For each of 10 crystals with the bcc structure the table gives density of states near the Fermi level, volume per atom and Fermi velocity from PW91 calculations run in VASP. PW91 tends to overestimate volumes slightly. The densities are therefore slightly below measured ones.

```
crystal  DOS within 0.2 eV of the Fermi level (states/eV per atom)  volume per atom (Å³)  mean Fermi velocity (×10⁵ m/s)
Ba                                                             1.3                  62.6                            3.80
V                                                              1.8                  13.4                            3.89
Fe                                                             1.0                  11.3                            3.95
Cs                                                             1.3                 115.4                            5.37
Nb                                                             1.6                  18.1                            5.47
Ta                                                             1.4                  18.3                            5.89
Rb                                                             0.9                  90.6                            7.29
K                                                              0.8                  73.5                            8.24
Na                                                             0.5                  36.4                           10.65
Ag                                                             0.3                  18.0                           13.74
```

No crystal in the table exceeds Cs in volume per atom (115.4 Å³), and none falls below Fe (11.3 Å³). A plot of volume per atom against density of states near the Fermi level for these crystals would show scatter rather than a trend.